# Computed surface energy and mean nearest-neighbour distance of selected films that contain gallium

For 12 films that contain gallium, the surface energy and mean nearest-neighbour distance were calculated with PET-OMat-S using UPET, and the results are given below.

| crystal | crystal structure | film | surface energy (J/m²) | mean nearest-neighbour distance (Å) |
|---|---|---|---|---|
| AlGaInSb3(11-20) | P3m1 | 6.6 Å | 0.43 | 2.7167 |
| Ga3As2N(100) | I-4m2 | 7.6 Å | 0.45 | 2.2082 |
| AlGaSbP(11-20) | R3m | 8.2 Å | 0.46 | 2.4477 |
| GaIn3P4(11-20) | R3m | 4.1 Å | 0.46 | 2.4439 |
| Li2GaRh(110) | F-43m | 4.2 Å | 0.84 | 2.5207 |
| GaAlP2(100) | P-4m2 | 5.8 Å | 0.86 | 2.3549 |
| MnGa(110) | P4/mmm | 15.3 Å | 1.30 | 2.6274 |
| GaInN2(100) | Pmn2_1 | 5.1 Å | 1.35 | 1.9547 |
| ZrGa3(100) | I4/mmm | 7.8 Å | 1.39 | 2.7467 |
| Ga3Fe(001) | P4_2/mnm | 16.4 Å | 1.51 | 2.4014 |
| Mn3Ga2InNi6(10-10) | P-3m1 | 10.8 Å | 1.73 | 2.4447 |
| AlGaNi4Re2(100) | C2/m | 3.5 Å | 2.12 | 2.3885 |

No clear connection between the mean nearest-neighbour distance and the surface energy can be seen in this table. Among these crystals, the mean nearest-neighbour distance is largest for ZrGa3(100) (2.7467 Å) and smallest for GaInN2(100) (1.9547 Å).